# Computed change in volume per atom and maximum atomic spin moment of copper-doped crystals

This table records the calculated change in volume per atom and maximum atomic spin moment for 6 copper-doped crystals. All calculations were done with PBE in GPAW.

```
crystal	crystal structure	defect	change in volume (%)	max. spin moment of an atom (μB)
Li2CoCl4	Cmmm	Cu-doped, cell of 28 atoms	-0.05	2.5
BaFeF4	Cmc2_1	Cu-doped, cell of 24 atoms	1.14	3.8
Ca3SiO5	R3m	Cu-doped, cell of 27 atoms	-1.63	0.5
Zn5CdO6	P3m1	Cu-doped, cell of 36 atoms	-0.07	0.6
CaH2	Pnma	Cu-doped, cell of 24 atoms	-0.30	0.3
MgZnO2	P-4m2	Cu-doped, cell of 32 atoms	-0.05	0.6
```

In this set, the maximum atomic spin moment was largest for Cu-doped BaFeF4, with 3.8 μB, and smallest for Cu-doped CaH2, with 0.3 μB. Across the table, the maximum atomic spin moment was generally larger for crystals whose change in volume per atom was larger.

Cu-doped CaH2 did not follow this tendency. Its change in volume per atom was larger than that of Cu-doped Ca3SiO5 (-0.30 % against -1.63 %), yet its maximum atomic spin moment was smaller, at 0.3 μB against 0.5 μB. The 3 crystals that contain oxygen had a mean maximum atomic spin moment of 0.6 μB, against 2.2 μB for the remaining crystals.